The table lists the mean nearest-neighbour distance, elastic constant C12 and elastic constant C13 of 14 crystals of two elements, calculated with PET-OMAD-S in UPET 0.3.1.

| crystal | structure | mean nearest-neighbour distance (Å) | C12 (GPa) | C13 (GPa) |
|---|---|---|---|---|
| Mg3Bi2 | P-3m1 | 2.96 | 33.4 | 23 |
| InAg | P6/mmm | 2.86 | 59.0 | 42 |
| ZnAl7 | P4/mmm | 2.82 | 48.7 | 56 |
| Ta8W | I4/mmm | 2.79 | 166.8 | 166 |
| NbAl5 | R-3c | 2.75 | 37.1 | 63 |
| SrSi2 | P6/mmm | 2.68 | 72.7 | 20 |
| Al4Cu | I4/mmm | 2.68 | 59.4 | 59 |
| W2Ge3 | I4/mmm | 2.66 | 151.3 | 130 |
| Sc2Se3 | R-3c | 2.66 | 46.4 | 51 |
| Ge7Pb5 | P3 | 2.61 | 33.0 | 28 |
| ZrBe12 | I4/mmm | 2.18 | 0.2 | 44 |
| In2O3 | R-3c | 2.13 | 142.2 | 111 |
| Si3N4 | P31c | 1.73 | 141.3 | 123 |
| CaC2 | I4/mmm | 1.69 | 29.0 | 15 |

With 166.8 GPa, Ta8W has the highest elastic constant C12 in the table, while ZrBe12 has the lowest, 0.2 GPa. The elastic constant C13 and the elastic constant C12 tend to increase together: crystals with a higher elastic constant C13 mostly have a higher elastic constant C12. The trend is broken by NbAl5 and SrSi2. With 63 GPa, NbAl5 has a higher elastic constant C13 than SrSi2 with 20 GPa, but the elastic constant C12 of NbAl5 (37.1 GPa) is lower than that of SrSi2 (72.7 GPa).